The table lists maximum atomic spin moment and density of states near the Fermi level for 12 crystals that contain yttrium, calculated at the PBE level with VASP. Structures used here come from an earlier relaxation with PBEsol. Unlike the other columns, the mean atomic mass follows directly from the formula.

| crystal | max. spin moment of an atom (μB) | mean atomic mass (u) | DOS within 0.2 eV of the Fermi level (states/eV per atom) |
|---|---|---|---|
| Y2Ti2S3O3 (P-4m2) | 0.3 | 41.77 | 0.502 |
| YRu3Sn2 (P6/mmm) | 0.3 | 104.92 | 0.981 |
| YRu3Pb2 (P6/mmm) | 0.3 | 134.42 | 1.019 |
| YIn2Ru3 (P6/mmm) | 0.7 | 103.63 | 1.020 |
| Y2AlCoO6 (P-6m2) | 1.6 | 35.97 | 0.384 |
| Y2CoNiO6 (P-6m2) | 1.7 | 39.14 | 0.716 |
| YVO3 (Imma) | 1.8 | 37.57 | 0.532 |
| Y2CrCoO6 (P-6m2) | 2.7 | 38.47 | 0.621 |
| KYCrO3 (Imm2) | 2.7 | 38.00 | 0.408 |
| YCrAsS (P4/nmm) | 2.9 | 61.97 | 0.250 |
| Y2MnCoO6 (P-6m2) | 3.5 | 38.77 | 0.424 |
| BaY2MnO5 (Immm) | 3.8 | 50.01 | 0.218 |

For the 3 crystals that contain ruthenium, the mean maximum atomic spin moment comes to 0.4 μB, while the other crystals give 2.3 μB. Crystals with a larger maximum atomic spin moment mostly have a lower density of states near the Fermi level, though not without exception. Compare Y2CrCoO6 with Y2AlCoO6: the maximum atomic spin moment is 2.7 μB against 1.6 μB, while the density of states near the Fermi level is 0.621 states/eV per atom against 0.384 states/eV per atom, so the density of states near the Fermi level of Y2CrCoO6 is higher despite its larger maximum atomic spin moment.